Log entry, crystals that contain chlorine: volume per atom and density

This table holds the volume per atom and density for 18 crystals that contain chlorine. None of it is measured: the numbers were computed with MACE-MPA-0, using MACE 0.3.16. Keep in mind that the mean atomic mass is fixed by the formula and is not an output of the calculations.

| crystal | structure | volume per atom (Å³) | mean atomic mass (u) | density (g/cm³) |
|---|---|---|---|---|
| YbBi2ClO4 | P4/mmm | 17.7 | 86 | 8.09 |
| Sn6As3I2Cl | C2/m | 30.4 | 102 | 5.58 |
| Ba2PCl | R-3m | 35.8 | 85 | 3.96 |
| LiCuCl2 | R-3m | 17.3 | 35 | 3.40 |
| MgNiPCl | I-4m2 | 18.3 | 37 | 3.38 |
| La5Sn3Cl | P6_3/mcm | 31.2 | 121 | 6.43 |
| Sn8Sb4Br3Cl | R-3m | 31.7 | 107 | 5.60 |
| SrCaBrCl3 | R3m | 28.8 | 52 | 3.02 |
| K4NaCl5 | I4/m | 31.0 | 36 | 1.91 |
| SrCl2 | fluorite | 28.9 | 53 | 3.03 |
| RbFeCl3 | P6_3/mmc | 26.4 | 50 | 3.12 |
| Na6MnCl8 | Fm-3m | 24.4 | 32 | 2.16 |
| Y2Ni3AsCl | R3m | 18.0 | 66 | 6.13 |
| Pb2ClOF | Cmme | 22.3 | 97 | 7.21 |
| Li3ClO | Pm-3m | 12.0 | 14 | 2.00 |
| NaSr2AsCl2 | P-6m2 | 30.4 | 57 | 3.13 |
| NaClO4 | F-43m | 16.4 | 20 | 2.07 |
| Li4ClF3 | Pm-3m | 11.2 | 15 | 2.23 |

- If you sort by volume per atom, you will see the mean atomic mass climb along with it for most of the crystals, though not for every one.
- Take K4NaCl5 (volume per atom 31.0 Å³, mean atomic mass 36 u) and YbBi2ClO4 (volume per atom 17.7 Å³, mean atomic mass 86 u). The first has the larger volume per atom, but its mean atomic mass is lower, which goes against the trend.
- Of all the entries, Ba2PCl has the largest volume per atom, at 35.8 Å³, and Li4ClF3 has the smallest, at 11.2 Å³.
- Split the table in two: the 3 crystals that contain lithium average 13.5 Å³ in volume per atom, and the rest average 26.1 Å³.

Not every crystal listed here need exist outside the calculation. Calculations of this kind do not show whether they can all be made, and some exist only on paper.